# Calculated density and mean nearest-neighbour distance of crystals of space group P-6m2

For 10 crystals of space group P-6m2, the density and mean nearest-neighbour distance were calculated with PET-OMAD-S using UPET, and the results are given below. The column for the mean atomic mass is derived from the chemical formula of each crystal.

| crystal | density (g/cm³) | mean nearest-neighbour distance (Å) | mean atomic mass (u) |
|---|---|---|---|
| Mg7Zn | 2.3 | 3.0671 | 29.44 |
| Al6SiGe | 3.4 | 2.7895 | 32.83 |
| Cs2YAsSe | 3.9 | 3.1162 | 101.72 |
| CaCdAsBr | 4.3 | 2.7547 | 76.83 |
| Al2SbAs | 5.1 | 2.6880 | 62.66 |
| Ba6AgBiN2 | 5.8 | 2.8906 | 116.88 |
| ZrTiVN | 6.1 | 2.3162 | 51.01 |
| AlGaIn2Sn8P4 | 6.2 | 2.8082 | 87.50 |
| V6GeSn | 7.3 | 2.5909 | 62.12 |
| ZrTaN2 | 11.3 | 2.2084 | 75.05 |

The density and the mean nearest-neighbour distance largely run in opposite directions: the larger the mean nearest-neighbour distance, the lower the density in most cases. One deviation is found for AlGaIn2Sn8P4 and Al2SbAs. The mean nearest-neighbour distance is 2.8082 Å for AlGaIn2Sn8P4 and 2.6880 Å for Al2SbAs, while the density is 6.2 g/cm³ and 5.1 g/cm³, so the density of AlGaIn2Sn8P4 is higher despite its larger mean nearest-neighbour distance. Of all entries, Cs2YAsSe has the largest mean nearest-neighbour distance, at 3.1162 Å, and ZrTaN2 the smallest, at 2.2084 Å.